### Calculated electron affinity, surface energy and band gap of films that contain oxygen

For 11 films that contain oxygen, the table gives electron affinity, surface energy and band gap as calculated with LDA in the unnamed code.

```
crystal        crystal structure    film  electron affinity (eV)  surface energy (J/m²)  band gap (eV)
CdO(10-10)              wurtzite  12.4 Å                   5.715                  0.961           0.19
SnSiO4(010)                 Cmmm   9.6 Å                   5.779                  1.566           1.48
Ga2O3(001)                  C2/m   5.6 Å                   5.523                  1.064           1.54
SiO2(001)                 rutile   8.0 Å                   4.277                  3.054           2.67
GeO2(0001)                P3_121   7.5 Å                   5.547                  1.014           2.92
ScInO3(0001)                 R-3  14.2 Å                   3.515                  1.427           3.00
SiGeN2O(100)                P2_1   9.5 Å                   3.995                  1.917           3.00
NaNbO3(11-20)                R3c   5.4 Å                   2.542                  0.972           3.39
LaYO3(001)                  C2/m  22.9 Å                   1.736                  0.928           3.59
HfO2(100)               P4_2/nmc  19.5 Å                   2.179                  1.609           3.64
Li2SiO3(110)              Cmc2_1  13.7 Å                   2.634                  1.821           4.47
```

The surface energy is highest for SiO2(001) and lowest for LaYO3(001), at 3.054 J/m² and 0.928 J/m². No clear link between band gap and surface energy appears in these data. For the 4 crystals that contain silicon, the mean surface energy is 2.090 J/m². For the rest it is 1.139 J/m².